For 8 niobium-doped crystals, substitution energy, distance to the site's neighbours and change in volume per atom were calculated with PBEsol using VASP 6.6.1. The results are given below.

| crystal | crystal structure | defect | substitution energy (eV) | mean distance to neighbours (Å) | change in volume (%) |
|---|---|---|---|---|---|
| TiO2 | P3_121 | Nb-doped, cell of 27 atoms | 2.0 | 1.85 | 2.1 |
| WSnO5 | Pmc2_1 | Nb-doped, cell of 28 atoms | −4.7 | 1.99 | −0.2 |
| HfTiO4 | I-4m2 | Nb-doped, −1.6% biaxial strain in the (001) plane, cell of 30 atoms | 1.4 | 1.99 | 1.0 |
| TaCo6W | P4/mmm | Nb-doped, cell of 32 atoms | −0.5 | 2.53 | 0.3 |
| Sr3Sn2O7 | Cmcm | Nb-doped, cell of 24 atoms | −2.6 | 2.01 | 0.9 |
| TaMoN | P4/nmm | Nb-doped, cell of 24 atoms | −0.1 | 2.21 | 0.0 |
| LuTaO4 | C2/c | Nb-doped, cell of 24 atoms | 0.4 | 1.90 | −0.1 |
| ZnO | wurtzite | Nb-doped, cell of 36 atoms | 0.8 | 1.99 | 2.2 |

Of all entries, Nb-doped TiO2 has the highest substitution energy, 2.0 eV, and Nb-doped WSnO5 the lowest, −4.7 eV. In general, where the substitution energy is higher, the change in volume per atom is larger too. Nb-doped LuTaO4 and Nb-doped Sr3Sn2O7 deviate from this tendency. Nb-doped LuTaO4 has the higher substitution energy of the two (0.4 eV against −2.6 eV), yet its change in volume per atom is smaller than that of Nb-doped Sr3Sn2O7 (−0.1 % against 0.9 %).